Computed volume per atom and density for a set of crystals with the hcp structure

Calculations with PBEsol+D3(BJ), carried out in GPAW, gave the volume per atom and density of 11 crystals with the hcp structure shown in the table.

```
crystal,volume per atom (Å³),density (g/cm³)
Mg,21.5,1.9
Ti,15.8,5.0
Al,15.7,2.8
Re,14.3,21.7
Ir,13.8,23.1
Os,13.5,23.3
Zn,13.5,8.0
Rh,13.3,12.8
Ru,13.0,12.9
Co,10.1,9.7
Be,7.5,2.0
```

- A comparison of the volume per atom with the density revealed no systematic connection for these crystals.
- Densities were calculated by dividing the mean atomic mass (in u) by the volume per atom (in Å³) and multiplying by 1.6605, which gives g/cm³.
- For Os and Rh, the volume per atom was almost equal, 13.5 Å³ versus 13.3 Å³, while the density was 23.3 g/cm³ for Os and 12.8 g/cm³ for Rh.
- The volume per atom ranged from 7.5 Å³ for Be to 21.5 Å³ for Mg.